Below are 18 crystals that contain phosphorus. Their Poisson's ratio, effective hole mass and effective electron mass were calculated using PBEsol as implemented in SIESTA. Some of these crystals exist only on paper, and calculations of this sort do not show which of them can be made.

```
crystal,Poisson's ratio,hole mass (mₑ),electron mass (mₑ)
Al3CuP2Se2 (P-4m2),0.3116,0.532,0.402
InP (wurtzite),0.2940,0.152,0.057
In3AsP2 (I-4m2),0.2934,0.074,0.028
InP (zinc blende),0.2918,0.118,0.048
AlIn2P3 (I-4m2),0.2864,0.221,0.125
InPS4 (I-4),0.2833,0.800,0.341
AlP (wurtzite),0.2782,0.455,0.317
Ba2PI (R-3m),0.2770,1.201,0.463
Li4Zn4Sb3P (P-43m),0.2620,0.123,0.226
AlGa2As2P (Imm2),0.2519,0.169,0.081
Mg6As3P (R-3m),0.2445,0.471,0.095
Na3P (P6_3/mmc),0.2430,0.223,0.075
Mg3AsP (Cmme),0.2428,0.439,0.101
Mg6AsP3 (R-3m),0.2401,0.494,0.272
AlPS4 (I-4),0.2327,0.848,0.665
Li2Zn2SbP (P-4m2),0.2307,0.130,0.083
Li4Zn4SbP3 (P-43m),0.2260,0.165,0.120
NaLi2P (Heusler),0.1918,0.355,0.300
```

The Poisson's ratio ranges from 0.1918 for NaLi2P to 0.3116 for Al3CuP2Se2. The Poisson's ratio and the effective electron mass do not appear to be related here in any clear way. For AlPS4 and Li2Zn2SbP the Poisson's ratio is almost equal (0.2327, 0.2307), whereas the effective electron mass is 0.665 mₑ for one and 0.083 mₑ for the other.